# The density and volume per atom of crystals of space group R-3m

The following table gives calculated density and volume per atom for 14 crystals of space group R-3m. The calculations used PW91 as implemented in SIESTA 5.4.2. The mean atomic mass is not a calculated result but follows directly from the chemical formula.

```
crystal	mean atomic mass (u)	density (g/cm³)	volume per atom (Å³)
NaNbO2	37	5.4	11.29
Mg2Ga3InO8	36	5.1	11.62
CoNiSi4	38	4.8	13.20
CuPt	129	15.3	14.04
Ni4CuAuSn2	92	10.6	14.30
CoNiSi2Ge2	53	6.1	14.45
TlAuO2	108	12.0	15.03
AlAg	67	6.5	17.24
Li5Sn2	39	3.5	18.29
Hf4WSi5	104	9.3	18.56
La2AlAgAu4	150	11.3	22.13
La2AgAu4Pb	173	12.4	23.18
Pb4SeS3	125	7.4	28.06
Sb	122	6.3	32.09
```

On the whole, the mean atomic mass increases with the volume per atom, though the trend admits exceptions. One departure from the trend concerns Li5Sn2 and CuPt. The volume per atom is 18.29 Å³ for Li5Sn2 and 14.04 Å³ for CuPt, while the mean atomic mass is 39 u and 129 u respectively, so the mean atomic mass of Li5Sn2 is lower.

Although their volume per atom is almost equal (18.29 Å³ for Li5Sn2, 18.56 Å³ for Hf4WSi5), the two crystals differ markedly in mean atomic mass, with 39 u and 104 u. Sb shows the largest volume per atom in the table (32.09 Å³), while NaNbO2 shows the smallest volume per atom (11.29 Å³).